Gap between filled and empty levels, maximum shift of a host atom, outward shift of the neighbours and maximum atomic spin moment for a set of point defects in crystals that contain oxygen

Each row is one of 8 point defects in crystals that contain oxygen. The columns give the gap between filled and empty levels, maximum shift of a host atom, outward shift of the neighbours and maximum atomic spin moment. These were calculated in VASP with r2SCAN.

| crystal | crystal structure | defect | gap between filled and empty levels (eV) | max. shift of a host atom (Å) | mean outward shift of neighbours (Å) | max. spin moment of an atom (μB) |
|---|---|---|---|---|---|---|
| HfGeO4 | Cmmm | Ge vacancy, cell of 23 atoms | 0.583 | 0.7 | 0.287 | 0.945 |
| Sc2CdO4 | spinel | Sc vacancy, cell of 27 atoms | 0.000 | 0.3 | 0.247 | 0.493 |
| Ga2O3 | Ia-3 | Ga vacancy (site 2 of 2), cell of 39 atoms | 0.000 | 0.2 | 0.177 | 0.295 |
| PtO2 | Pnnm | Pt vacancy, cell of 23 atoms | 0.000 | 0.2 | −0.027 | 0.338 |
| Na6BrClO2 | Fm-3m | Na vacancy, cell of 39 atoms | 0.015 | 0.2 | 0.107 | 0.343 |
| LaCuSeO | P4/nmm | Cu-on-Se antisite, cell of 32 atoms | 0.000 | 0.1 | −0.107 | 0.070 |
| BaTiO3 | P4mm | Ba vacancy, cell of 29 atoms | 0.000 | 0.1 | 0.041 | 0.226 |
| MgO | rock salt | Mg vacancy, cell of 31 atoms | 0.000 | 0.1 | 0.096 | 0.177 |

- Crystals with a larger outward shift of the neighbours mostly have a larger maximum shift of a host atom.
- Compare the Mg vacancy in MgO and the Pt vacancy in PtO2. The Mg vacancy in MgO has a larger outward shift of the neighbours, 0.096 Å against −0.027 Å. Yet its maximum shift of a host atom is smaller, 0.1 Å against 0.2 Å.
- The largest value of the outward shift of the neighbours is 0.287 Å, for the Ge vacancy in HfGeO4. The smallest is −0.107 Å, for the Cu-on-Se antisite in LaCuSeO.